The table below lists 8 point defects in crystals that contain magnesium together with their substitution energy, maximum atomic spin moment and change in volume per atom, all of which were calculated with PBE in VASP.

| crystal | crystal structure | defect | substitution energy (eV) | max. spin moment of an atom (μB) | change in volume (%) |
|---|---|---|---|---|---|
| MgZn2O3 | Imm2 | Mn-doped, cell of 30 atoms | 0.22 | 4.32 | 0.52 |
| MgO | R-3m | P-doped, −2.4% biaxial strain in the (111) plane, cell of 32 atoms | 10.24 | 0.31 | 3.80 |
| Mg2Zn3O5 | R-3m | Cu-doped, cell of 40 atoms | 1.95 | 0.56 | -0.02 |
| MgVAs2 | P6_3/mmc | Ga-doped, cell of 32 atoms | 1.06 | 0.77 | -0.18 |
| Mg3ZnO4 | P4/mmm | Cu-doped, cell of 32 atoms | 1.96 | 0.57 | -0.10 |
| MgGaInO4 | R3m | Li-doped, cell of 28 atoms | 3.72 | 0.17 | -0.02 |
| Mg2Mn2N | Cmmm | Cu-doped, cell of 30 atoms | -1.18 | 3.74 | -0.81 |
| MgZnO2 | P3m1 | Ag-doped, cell of 36 atoms | 3.84 | 0.27 | 1.65 |

As a tendency, the crystals whose substitution energy is higher show a smaller maximum atomic spin moment, even if a few do not fit. A counterexample is provided by P-doped MgO, whose substitution energy of 10.24 eV is higher than the 3.72 eV of Li-doped MgGaInO4, while its maximum atomic spin moment (0.31 μB) is nevertheless larger than the 0.17 μB of Li-doped MgGaInO4. Of all the crystals in the table, Mn-doped MgZn2O3 has the largest maximum atomic spin moment, at 4.32 μB, whereas Li-doped MgGaInO4 has the smallest maximum atomic spin moment, at 0.17 μB.

The defects considered here are neutral, and their energies refer to atoms exchanged with the pure elements.